**Calculated density and band gap of crystals that contain sodium**

This table gives calculated density and band gap for 10 crystals that contain sodium. The calculations used r2SCAN and were run in VASP 6.6.1.

```
crystal       structure  density (g/cm³)  band gap (eV)
KNaO       half-Heusler            2.389          2.268
NaZn4As3         P4/mmm            5.102          0.435
Na2MnO3            C2/m            4.026          1.967
KNaSe      half-Heusler            2.407          2.547
Cs2NaAgF6         Fm-3m            4.921          0.000
NaTaO3             Amm2            6.784          2.835
NaReO4           I4_1/a            5.506          3.854
NaMg2              Cmcm            1.549          0.000
NaLaNb2O6        P4/mmm            5.703          0.000
RbNaH2           P4/mmm            2.139          2.514
```

At 6.784 g/cm³, NaTaO3 has the highest density in the table, and NaMg2, at 1.549 g/cm³, has the lowest. Within this set, the density does not follow the band gap in any recognizable way. A mean density of 4.882 g/cm³ is found for the 5 crystals that contain oxygen, against 3.224 g/cm³ for all others in the table.